Let's look at 13 point defects in crystals that contain aluminium. We use VASP with PBEsol to calculate their change in volume per atom and distance to the site's neighbours, and the table sums them up.

```
crystal     crystal structure                      defect  change in volume (%)  mean distance to neighbours (Å)
AlB3P4                  P-4m2                    12.5% Se                  2.15                           2.1551
AlN                 rock salt                     6.25% C                  1.08                           2.0284
Al2CdS4                spinel                    6.25% Mg                  0.55                           2.5569
Al3Cu5                   C2/m  Fe-doped, cell of 24 atoms                  0.01                           2.6010
Al4Sb3As                I-42m                      25% Pb                  8.65                           2.9350
AlIn5As2P4               P3m1  Si-doped, cell of 48 atoms                 −0.21                           2.5521
Al2B3N5                   R3m  Pb-doped, cell of 40 atoms                  3.42                           2.1290
AlGa2Sb2As               P3m1  Ge-doped, cell of 24 atoms                 −2.19                           2.4448
TaAlO4                 I4_1md  Zr-doped, cell of 36 atoms                  1.08                           2.0718
Al2CoNi                  P2/m  Pd-doped, cell of 32 atoms                  1.30                           2.6396
GaAlN2                   P3m1                    16.7% Ti                  1.27                           1.9795
Al2GaN3                P6_3mc                    12.5% Si                 −0.05                           1.7766
Al2CuPt2                 P3m1  Ru-doped, cell of 30 atoms                 −0.30                           2.6141
```

Sorting by change in volume per atom doesn't sort the crystals by distance to the site's neighbours in any clear way. The change in volume per atom runs from −2.19 % for Ge-doped AlGa2Sb2As up to 8.65 % for Al4Sb3As with 25% Pb.